The table lists the change in volume per atom and distance to the site's neighbours of 17 point defects in crystals that contain scandium, all calculated with PBEsol in VASP.

| crystal | crystal structure | defect | change in volume (%) | mean distance to neighbours (Å) |
|---|---|---|---|---|
| MgSc2S4 | spinel | Pb-doped, cell of 28 atoms | 2.159 | 2.7541 |
| Y3Sc2InN6 | P2/m | Sr-doped, cell of 24 atoms | 3.954 | 2.5208 |
| YSc2N3 | Immm | S-doped, cell of 30 atoms | 2.925 | 2.4870 |
| Sc2InN3 | Immm | S-doped, cell of 30 atoms | 3.475 | 2.4799 |
| Sc2AlN3 | P-3m1 | 3.7% Si | 3.034 | 2.4445 |
| YSc7N8 | C2/m | 12.5% O | −0.504 | 2.3123 |
| Y2ScInN4 | P2/m | Zr-doped, cell of 32 atoms | −1.292 | 2.2872 |
| ScGaInN3 | P3m1 | 3.7% O | 0.444 | 2.2753 |
| ScGaIn2N4 | P3m1 | Cd-doped, cell of 32 atoms | 1.817 | 2.2428 |
| Y2Sc3N5 | C2/m | Hf-doped, cell of 30 atoms | −0.323 | 2.2387 |
| ScBO3 | R-3c | 12.5% Sn | 1.920 | 2.2254 |
| Sc4InN5 | R-3m | 8.33% Hf | −0.032 | 2.2156 |
| ScInN2 | R-3m | Ti-doped, cell of 28 atoms | −0.888 | 2.1720 |
| La3ScO6 | R3 | Hf-doped, cell of 30 atoms | −1.581 | 2.1182 |
| ScInO3 | R3c | Ti-doped, cell of 40 atoms | −0.841 | 2.0337 |
| ScAl3In2N6 | P3m1 | Zn-doped, cell of 36 atoms | −1.762 | 1.9795 |
| ScTaO4 | Cmmm | W-doped, −3% biaxial strain in the (100) plane, cell of 24 atoms | −0.160 | 1.9533 |

Sorting the table by distance to the site's neighbours shows the change in volume per atom increasing for the most part. A departure from this is found for YSc7N8 with 12.5% O and ScBO3 with 12.5% Sn. Although the distance to the site's neighbours of YSc7N8 with 12.5% O is larger (2.3123 Å versus 2.2254 Å), its change in volume per atom is smaller (−0.504 % versus 1.920 %).